# Worked example: the volume per atom and band gap of crystals of 5 elements

For 14 crystals of 5 elements, the volume per atom and band gap were computed with PBE+D3(BJ). The program used was CP2K. The table summarises the results. The mean atomic mass given in the table is not a result of the calculations. It follows directly from the chemical formula.

```
crystal               volume per atom (Å³)  mean atomic mass (u)  band gap (eV)
BaAlBO3F2 (P-62c)                     12.4                  32.6           6.24
BaSrIClF2 (Pm)                        25.3                  70.9           4.75
Cs2ZnSeSO6 (R3m)                      17.7                  48.9           3.36
Zn3CdTeSeS2 (Pmm2)                    23.9                  72.4           0.87
Na4MgTe2BrCl (I4mm)                   26.1                  54.1           0.58
AlGaIn8As4P6 (P1)                     25.7                  75.0           0.35
Bi4Sb4Te3Se3S6 (Pm)                   27.3                 106.8           0.18
Ga5InSb2AsP3 (Pm)                     24.4                  72.9           0.17
BaMgCdTeO6 (F-43m)                    13.1                  49.8           0.15
AlGa3In2Sb3As3 (Cm)                   27.8                  88.0           0.00
AlGaB2As2N2 (Pmm2)                    15.3                  37.0           0.00
AlGa3B4As4N4 (P-6m2)                  15.6                  39.7           0.00
Al3GaB4As4N4 (P-6m2)                  15.1                  34.4           0.00
AlIn2BSb2As2 (Cmm2)                   25.8                  82.6           0.00
```

We find no clear connection between band gap and mean atomic mass among these crystals. It is worth knowing that PBE+D3(BJ) usually gives band gaps smaller than those found in measurements.